# The calculated transverse speeds of sound of a set of crystals that contain magnesium

Using CHGNet 0.3.0 in the chgnet package, we calculated the transverse speeds of sound of 11 crystals that contain magnesium, and the results are collected in the table below. The figure for mean atomic mass is no product of the calculations: the formula fixes it.

| crystal | structure | mean atomic mass (u) | transverse speed of sound (km/s) |
|---|---|---|---|
| Mg2Cd3Se5 | I-4m2 | 78.07 | 1.27 |
| MgCd2HgO4 | R3m | 64.21 | 1.57 |
| MgSe | rock salt | 51.64 | 1.64 |
| MgBe2As2 | P-3m1 | 38.43 | 1.79 |
| Mg2Cd3S5 | I-4m2 | 54.61 | 1.81 |
| MgRh2O4 | spinel | 42.02 | 2.20 |
| SrMgMoPbO6 | I-4 | 51.11 | 2.33 |
| MgZn2O3 | P3m1 | 33.84 | 2.59 |
| MgZnTe2O8 | P2 | 39.41 | 2.85 |
| NaMgVO4 | Cmcm | 23.18 | 3.29 |
| Mg3NiO4 | Pm-3m | 24.45 | 4.03 |

On the whole, crystals with a higher transverse speed of sound have a lower mean atomic mass, though the rule is not strict. One pair that breaks the pattern is SrMgMoPbO6 and MgBe2As2. Although SrMgMoPbO6 has a higher transverse speed of sound (2.33 km/s, compared with 1.79 km/s for MgBe2As2), its mean atomic mass is higher (51.11 u, compared with 38.43 u). Of all the crystals here, Mg3NiO4 has the highest transverse speed of sound, at 4.03 km/s, and Mg2Cd3Se5 the lowest transverse speed of sound, at 1.27 km/s. The 7 crystals that contain oxygen have a mean transverse speed of sound of 2.69 km/s, against 1.63 km/s for the rest.